Calculated maximum atomic spin moments of crystals that contain iron

The table lists the maximum atomic spin moments of 11 crystals that contain iron, as calculated with r2SCAN in the unnamed plane-wave code. The crystal structures had been relaxed with PBEsol before these calculations. Mean atomic masses are taken from the formulas and are not results of the calculations.

```
crystal             max. spin moment of an atom (μB)  mean atomic mass (u)
ScFeO3 (R32)                                    3.92                    30
Mn2FeAuO6 (R3)                                  3.68                    46
FeSO4 (Cmcm)                                    3.40                    25
Fe4TeSO12 (Cmmm)                                3.38                    32
KNaFeF4 (I4mm)                                  3.34                    28
Fe3NiPdPt (Amm2)                                3.14                    88
Fe2Co3Ni (Pmm2)                                 2.86                    58
FeHgPb2O4 (P4/mmm)                              2.85                    92
FeMoGe (P-62m)                                  2.35                    75
MnFeCo2B2 (Fmm2)                                2.32                    42
FeCoTe2 (Imm2)                                  2.28                    92
```

The largest maximum atomic spin moment in the table is found for ScFeO3 (3.92 μB), the smallest for FeCoTe2 (2.28 μB). Maximum atomic spin moment and mean atomic mass tend to run in opposite directions: where the maximum atomic spin moment is larger, the mean atomic mass is mostly lower. An exception is found for Fe3NiPdPt and MnFeCo2B2: the maximum atomic spin moment of Fe3NiPdPt is larger (3.14 μB against 2.32 μB), yet its mean atomic mass is higher (88 u against 42 u). A further exception is seen for Mn2FeAuO6 and KNaFeF4, where Mn2FeAuO6 has the larger maximum atomic spin moment (3.68 μB vs. 3.34 μB) while its mean atomic mass, 46 u, is higher than that of KNaFeF4, 28 u. A mean maximum atomic spin moment of 2.49 μB is found for the 3 crystals that contain cobalt, compared with 3.26 μB for the rest.